Calculations with GFN1-xTB in tblite 0.8.0 were carried out for 8 silicon vacancies in crystals that contain carbon, and the resulting outward shift of the neighbours and maximum gap near the Fermi level are tabulated below.

```json
[
  {"crystal": "Si4PbC5", "crystal structure": "R3m", "defect": "Si vacancy (site 2 of 4), cell of 29 atoms", "mean outward shift of neighbours (Å)": -0.81, "max. gap near the Fermi level (eV)": 1.226},
  {"crystal": "TiSi4C5", "crystal structure": "R3m", "defect": "Si vacancy (site 1 of 4), cell of 39 atoms", "mean outward shift of neighbours (Å)": 0.34, "max. gap near the Fermi level (eV)": 0.350},
  {"crystal": "Si4SnC5", "crystal structure": "P3m1", "defect": "Si vacancy (site 2 of 4), cell of 39 atoms", "mean outward shift of neighbours (Å)": 0.22, "max. gap near the Fermi level (eV)": 1.898},
  {"crystal": "SiC", "crystal structure": "P6_3mc", "defect": "Si vacancy (site 2 of 2), +4.5% biaxial strain in the (0001) plane, cell of 31 atoms", "mean outward shift of neighbours (Å)": 0.31, "max. gap near the Fermi level (eV)": 1.823},
  {"crystal": "Si5SnC6", "crystal structure": "Cm", "defect": "Si vacancy (site 3 of 5), cell of 23 atoms", "mean outward shift of neighbours (Å)": 0.43, "max. gap near the Fermi level (eV)": 2.620},
  {"crystal": "Si5PbC6", "crystal structure": "Cm", "defect": "Si vacancy (site 4 of 5), cell of 23 atoms", "mean outward shift of neighbours (Å)": 0.22, "max. gap near the Fermi level (eV)": 0.727},
  {"crystal": "Si3SnC4", "crystal structure": "P-43m", "defect": "Si vacancy, cell of 31 atoms", "mean outward shift of neighbours (Å)": 0.20, "max. gap near the Fermi level (eV)": 2.059},
  {"crystal": "Si4GeC5", "crystal structure": "R3m", "defect": "Si vacancy (site 3 of 4), cell of 39 atoms", "mean outward shift of neighbours (Å)": 0.28, "max. gap near the Fermi level (eV)": 1.775}
]
```

Among the crystals listed, the maximum gap near the Fermi level is largest for the Si vacancy in Si5SnC6 at 2.620 eV and smallest for the Si vacancy in TiSi4C5 at 0.350 eV. No clear relation between the outward shift of the neighbours and the maximum gap near the Fermi level is seen in this table. Averaged over the 3 crystals that contain tin, the maximum gap near the Fermi level is 2.192 eV. Over the other crystals it is 1.180 eV.